### Rubidium vacancies: defect formation energy and outward shift of the neighbours

Here we list defect formation energy and outward shift of the neighbours for 9 rubidium vacancies. The calculations used SevenNet-0 and were run in SevenNet 0.13.0.

```
crystal  crystal structure                                                                 defect  defect formation energy (eV)  mean outward shift of neighbours (Å)
Rb6AsP               P-6m2              Rb vacancy (next to 3 As, 1 P and 7 Rb), cell of 23 atoms                         0.220                                -0.183
Rb3Bi             P6_3/mmc                            Rb vacancy (11-fold site), cell of 23 atoms                         0.379                                -0.112
RbAuSe                Cmcm  Rb vacancy, +1.6% biaxial strain in the (100) plane, cell of 23 atoms                         1.798                                -0.037
Rb4TeS                R-3m                             Rb vacancy (4-fold site), cell of 23 atoms                         1.880                                 0.067
RbLaS2                R-3m   Rb vacancy, −2% biaxial strain in the (0001) plane, cell of 27 atoms                         2.192                                 0.045
CsRbI2                R-3m                                           Rb vacancy, cell of 27 atoms                         2.385                                 0.260
RbClO3                 R3m                                           Rb vacancy, cell of 34 atoms                         3.817                                 0.212
RbMgF3    cubic perovskite                                           Rb vacancy, cell of 39 atoms                         4.899                                 0.040
Rb2SnF6                P-3                                           Rb vacancy, cell of 26 atoms                         5.313                                 0.097
```

The highest defect formation energy belongs to the Rb vacancy in Rb2SnF6 (5.313 eV). The lowest defect formation energy belongs to the Rb vacancy in Rb6AsP (0.220 eV). The table shows a trend. Where the defect formation energy is higher, the outward shift of the neighbours is mostly larger. Compare the Rb vacancy in RbMgF3 and the Rb vacancy in Rb4TeS. The Rb vacancy in RbMgF3 has the higher defect formation energy, 4.899 eV against 1.880 eV. But its outward shift of the neighbours is smaller, 0.040 Å against 0.067 Å. The Rb vacancy in Rb2SnF6 and the Rb vacancy in CsRbI2 also break the trend. Defect formation energy: 5.313 eV for the Rb vacancy in Rb2SnF6, 2.385 eV for the Rb vacancy in CsRbI2. Outward shift of the neighbours: 0.097 Å for the Rb vacancy in Rb2SnF6, 0.260 Å for the Rb vacancy in CsRbI2. So the Rb vacancy in Rb2SnF6 has the higher defect formation energy but the smaller outward shift of the neighbours. The defects listed have no charge. Their energies use the pure elements as the source and sink of atoms.